# Calculated maximum shift of a host atom and outward shift of the neighbours of point defects in crystals that contain selenium

For 8 point defects in crystals that contain selenium, the maximum shift of a host atom and outward shift of the neighbours were calculated with MACE-MPA-0. The calculations were performed with MACE, and the results are collected in the table.

```
crystal    crystal structure                                                                       defect  max. shift of a host atom (Å)  mean outward shift of neighbours (Å)
Cd2TeSe                 P3m1                                   Se vacancy (site 1 of 3), cell of 35 atoms                           1.04                                  0.02
Zn2TeSe                  R3m                                                 Se vacancy, cell of 27 atoms                           0.82                                  0.07
Hg2SeS                  P3m1  Hg-on-Se antisite, −3% biaxial strain in the (0001) plane, cell of 36 atoms                           0.38                                  0.33
Sn2TeSe                 R-3m                                                 Se vacancy, cell of 27 atoms                           0.22                                 -0.07
Pb4TeSeS2                R3m                                   Pb vacancy (next to 6 S), cell of 31 atoms                           0.17                                  0.14
Bi2Se3                     –                            Se vacancy (3-fold site), sheet, cell of 34 atoms                           0.13                                  0.04
Sn3Se2S                P-3m1                                           Sn-on-S antisite, cell of 24 atoms                           0.05                                  0.05
Ga2SeS                     –                                    S-on-Se antisite, sheet, cell of 32 atoms                           0.04                                 -0.03
```

The largest maximum shift of a host atom in the table is found for the Se vacancy in Cd2TeSe, at 1.04 Å, and the smallest for the S-on-Se antisite in Ga2SeS, at 0.04 Å. Within this set, the maximum shifts of a host atom and outward shifts of the neighbours show no evident correlation. Averaged over the 4 crystals that contain tellurium, the maximum shift of a host atom is 0.56 Å. For the other crystals, the average is 0.15 Å.